Volume per atom and net spin moment per atom for a set of crystals of space group I4mm

Here you find 9 crystals of space group I4mm. For each of them, the volume per atom and net spin moment per atom were calculated with r2SCAN in the unnamed code, and the table shows the results.

| crystal | volume per atom (Å³) | net moment per atom (μB) |
|---|---|---|
| Fe2CoPt2 | 13.33 | 1.811 |
| SrEuCuO4 | 12.59 | 0.869 |
| Fe2CoPd2 | 13.21 | 1.775 |
| KNaFeF4 | 14.78 | 0.000 |
| SrMn2BiO6 | 11.60 | 0.700 |
| TiAlRu | 14.68 | 0.323 |
| SrMnOsO4 | 12.80 | 0.758 |
| Fe2CoNi2 | 11.34 | 1.871 |
| Sr3ZrRuO7 | 14.07 | 0.179 |

In most cases, the crystals whose volume per atom is larger are those whose net spin moment per atom is smaller. Not every pair fits. Take Fe2CoPt2 (volume per atom 13.33 Å³, net spin moment per atom 1.811 μB) and SrMn2BiO6 (volume per atom 11.60 Å³, net spin moment per atom 0.700 μB): Fe2CoPt2 has the larger volume per atom, yet its net spin moment per atom is larger.

If you split the table into the 3 crystals that contain cobalt and the rest, the mean net spin moment per atom is 1.819 μB for the first group and 0.471 μB for the second. Moving one element down its group does not shift the net spin moment per atom in a single direction, as the series Fe2CoNi2 1.871 μB, Fe2CoPd2 1.775 μB, Fe2CoPt2 1.811 μB shows. The largest net spin moment per atom in the table belongs to Fe2CoNi2 and the smallest net spin moment per atom to KNaFeF4.